Calculated volume per atom and density of crystals of three elements

For this exercise we take 12 crystals of three elements and tabulate their volume per atom and density, values that were calculated with PBEsol using GPAW. The mean atomic mass in the table is not a result of the calculations but follows directly from the formula.

| crystal | structure | volume per atom (Å³) | density (g/cm³) | mean atomic mass (u) |
|---|---|---|---|---|
| GeSnPb2 | Pmm2 | 34.4 | 7.31 | 151.4 |
| HfV5N6 | P-6m2 | 8.9 | 8.03 | 43.1 |
| ZrHfN2 | Fdd2 | 11.6 | 10.66 | 74.4 |
| InAuSn | Amm2 | 23.9 | 9.97 | 143.5 |
| ScZnSi | P-6m2 | 15.9 | 4.81 | 46.1 |
| GaGe2Sn | Pmm2 | 20.4 | 6.79 | 83.4 |
| ScNbGa2 | Pmm2 | 17.8 | 6.48 | 69.3 |
| Si2N2O | Imm2 | 12.2 | 2.74 | 20.0 |
| Zn4S3O | Cm | 17.2 | 4.52 | 46.7 |
| Al2CoCu | I4/mmm | 12.1 | 6.05 | 44.1 |
| TiGaSb | Fdd2 | 17.9 | 7.38 | 79.8 |
| Al4CuPt | Cmmm | 16.8 | 6.05 | 61.1 |

The volume per atom ranges from 8.9 Å³ for HfV5N6 up to 34.4 Å³ for GeSnPb2. As a rule, though not without exceptions, a higher mean atomic mass goes together with a larger volume per atom in this table.

ZrHfN2 and ScZnSi go against this tendency. ZrHfN2 has the higher mean atomic mass (74.4 u against 46.1 u), yet its volume per atom is smaller: 11.6 Å³ against 15.9 Å³. Averaging the volume per atom over the 3 crystals that contain tin gives 26.2 Å³, compared with 14.5 Å³ for the rest.